**Calculated c-axis Drude plasma energy, c-axis product of resistivity and mean free path and density of states near the Fermi level for crystals of two elements**

The table below lists c-axis Drude plasma energy, c-axis product of resistivity and mean free path and density of states near the Fermi level for 12 crystals of two elements, all calculated with PBE in VASP.

| crystal | c-axis Drude plasma energy (eV) | c-axis product of resistivity and mean free path (×10⁻¹⁶ Ω m²) | DOS within 0.2 eV of the Fermi level (states/eV per atom) |
|---|---|---|---|
| TaC2 (P6/mmm) | 9.6 | 4.42 | 0.5 |
| AlSb (I4_1/amd) | 7.1 | 10.60 | 0.5 |
| CuPt (I4_1/amd) | 4.4 | 10.96 | 0.8 |
| Zn3In2 (R-3m) | 7.1 | 11.27 | 0.3 |
| PtRu4 (I4/mmm) | 5.3 | 11.60 | 1.0 |
| LuB2 (P6/mmm) | 5.6 | 11.96 | 0.3 |
| AuSn (NiAs type) | 6.7 | 12.66 | 0.3 |
| Ti2Pd (I4/mmm) | 3.9 | 13.71 | 0.7 |
| YGa2 (P6/mmm) | 4.2 | 17.95 | 0.4 |
| NaGa4 (I4/mmm) | 3.3 | 44.62 | 0.3 |
| SnSb (I4mm) | 2.7 | 61.44 | 0.4 |
| SnAs (I4mm) | 2.6 | 82.01 | 0.3 |

TaC2 comes out on top for c-axis Drude plasma energy with 9.6 eV, while SnAs sits at the bottom with 2.6 eV. In most cases a larger c-axis product of resistivity and mean free path goes along with a lower c-axis Drude plasma energy. AuSn goes against this: its c-axis product of resistivity and mean free path is larger than that of CuPt (12.66 ×10⁻¹⁶ Ω m² against 10.96 ×10⁻¹⁶ Ω m²), yet its c-axis Drude plasma energy is higher (6.7 eV against 4.4 eV).